Crystals that contain copper and their calculated Fermi velocity, mean nearest-neighbour distance, density and density of states near the Fermi level

The following table reports calculated Fermi velocity, mean nearest-neighbour distance, density and density of states near the Fermi level for 10 crystals that contain copper. The calculations were made with PBEsol, and GPAW was used throughout.

| crystal | structure | mean Fermi velocity (×10⁵ m/s) | mean nearest-neighbour distance (Å) | density (g/cm³) | DOS within 0.2 eV of the Fermi level (states/eV per atom) |
|---|---|---|---|---|---|
| Al3Cu | C2/m | 11.032 | 2.6589 | 4.05 | 0.348 |
| ScCuSn | half-Heusler | 3.925 | 2.6613 | 6.50 | 0.169 |
| ZnCu | P4/mmm | 13.337 | 2.5502 | 8.66 | 0.250 |
| CoNiCu2 | Imm2 | 2.480 | 2.4642 | 9.29 | 1.068 |
| CuPd2Sn | P-6m2 | 6.178 | 2.5988 | 9.31 | 0.412 |
| Al2CuIr | Heusler | 8.146 | 2.5867 | 9.65 | 0.361 |
| InCuAg2 | P4/mmm | 11.522 | 2.8036 | 9.96 | 0.288 |
| CuAuSb2 | P-3m1 | 8.122 | 2.6928 | 9.97 | 0.423 |
| Ni2CuW | Heusler | 2.489 | 2.4927 | 12.70 | 0.856 |
| CuIr2 | fluorite | 3.556 | 2.4358 | 16.72 | 1.460 |

Taken as a whole, the table shows a higher density of states near the Fermi level for crystals whose density is higher. The tendency does not hold for InCuAg2 and CoNiCu2. With a density of 9.96 g/cm³, InCuAg2 lies above CoNiCu2 at 9.29 g/cm³, yet the density of states near the Fermi level of InCuAg2 is lower, with 0.288 states/eV per atom against 1.068 states/eV per atom. ZnCu and Al3Cu also run counter to the general trend: with 8.66 g/cm³ against 4.05 g/cm³, ZnCu has the higher density, while its density of states near the Fermi level (0.250 states/eV per atom) is lower than that of Al3Cu (0.348 states/eV per atom). The highest density in the table belongs to CuIr2 (16.72 g/cm³). The lowest is that of Al3Cu (4.05 g/cm³).